Calculated densities of states near the Fermi level of crystals with the fluorite structure

The table below lists the densities of states near the Fermi level of 7 crystals with the fluorite structure, as calculated with LDA in Elk. Prior to these calculations, the structures had been relaxed using r2SCAN. The column of mean atomic mass is given for reference and follows from the formula alone.

```
crystal  DOS within 0.2 eV of the Fermi level (states/eV per atom)  mean atomic mass (u)
ScH2                                                          0.25                  15.7
YH2                                                           0.24                  30.3
NiSi2                                                         0.30                  38.3
CoSi2                                                         0.34                  38.4
LaH2                                                          0.33                  47.0
WSi2                                                          0.78                  80.0
PtPb2                                                         0.51                 203.2
```

The densities of states near the Fermi level roughly follow the mean atomic masses, with the higher densities of states near the Fermi level found mostly among the crystals of higher mean atomic mass. This does not hold for YH2 compared with ScH2. With a higher mean atomic mass, 30.3 u versus 15.7 u, YH2 nonetheless has a lower density of states near the Fermi level, 0.24 states/eV per atom versus 0.25 states/eV per atom. For the subset of 3 crystals that contain hydrogen, the average density of states near the Fermi level amounts to 0.27 states/eV per atom, whereas the other crystals average 0.48 states/eV per atom. The densities of states near the Fermi level range from 0.24 states/eV per atom for YH2 to 0.78 states/eV per atom for WSi2. In ScH2 0.25 states/eV per atom, YH2 0.24 states/eV per atom, LaH2 0.33 states/eV per atom, where one element is exchanged for successive members of the same group, the density of states near the Fermi level follows no consistent direction.